Calculations with PBEsol, run in VASP, provide the minimum direct gap, electron affinity, surface energy and ionisation energy of the 12 films with (11-20) faces that contain selenium listed below.

```
crystal,crystal structure,film,minimum direct gap (eV),electron affinity (eV),surface energy (J/m²),ionisation energy (eV)
BaTiSe3(11-20),P3m1,9.0 Å,0.91,3.16,0.068,3.97
SnPbSeS(11-20),R3m,4.2 Å,1.46,3.39,0.231,4.72
MgZn3Se2S2(11-20),P3m1,5.9 Å,2.54,3.46,0.421,6.01
NaSbTeSe(11-20),R3m,8.4 Å,1.18,3.52,0.328,4.50
Pb5TeSeS3(11-20),R3m,8.6 Å,1.16,3.56,0.339,4.69
Zn2TeSe(11-20),P3m1,10.3 Å,1.64,3.72,0.271,5.36
MgZnSe2(11-20),R3m,10.2 Å,2.13,3.76,0.438,5.89
ZnSnTeSe(11-20),R3m,10.2 Å,1.06,3.81,0.200,4.83
Zn2BeSeS2(11-20),P3m1,5.6 Å,2.25,3.91,0.459,5.98
Cd5Te4Se(11-20),R3m,9.1 Å,1.36,4.00,0.257,5.36
Zn2Cd3Se2S3(11-20),R3m,6.1 Å,1.80,4.00,0.440,5.80
GeSe(11-20),R3m,3.9 Å,0.91,4.06,0.268,4.88
```

A higher surface energy is usually accompanied by a larger minimum direct gap in this table. An exception is Pb5TeSeS3(11-20) compared with SnPbSeS(11-20). Its surface energy is higher: 0.339 J/m² versus 0.231 J/m². Its minimum direct gap is smaller: 1.16 eV versus 1.46 eV. A further counterexample is provided by Zn2Cd3Se2S3(11-20) and MgZn3Se2S2(11-20). Although the surface energy of Zn2Cd3Se2S3(11-20) is higher (0.440 J/m² against 0.421 J/m²), its minimum direct gap is smaller, at 1.80 eV as opposed to 2.54 eV for MgZn3Se2S2(11-20).